Computed lattice parameter a, band gap and effective electron mass of crystals of space group Pc that contain oxygen

The table below lists the lattice parameter a, band gap and effective electron mass of 10 crystals of space group Pc that contain oxygen. All values were calculated with PBE in VASP.

\begin{tabular}{lrrr}
\hline
crystal & a (Å) & band gap (eV) & electron mass (mₑ) \\
\hline
WSnO5 & 3.80 & 0.770 & 0.5 \\
HfGeO4 & 4.88 & 3.397 & 0.5 \\
Al3InO6 & 5.00 & 3.302 & 0.3 \\
ScTaO4 & 5.08 & 2.954 & 1.3 \\
ScNbO4 & 5.08 & 2.586 & 2.1 \\
ZrWN2O2 & 5.08 & 1.066 & 0.9 \\
ZrSnO4 & 5.21 & 2.817 & 0.5 \\
Na2ZnSiO4 & 5.34 & 3.172 & 0.4 \\
Sc3InO6 & 5.42 & 3.609 & 0.6 \\
ScIn3O6 & 5.54 & 1.729 & 0.2 \\
\hline
\end{tabular}

The lattice parameter a ranges from 3.80 Å for WSnO5 to 5.54 Å for ScIn3O6. Within this set, knowing the effective electron mass of a crystal says little about its lattice parameter a.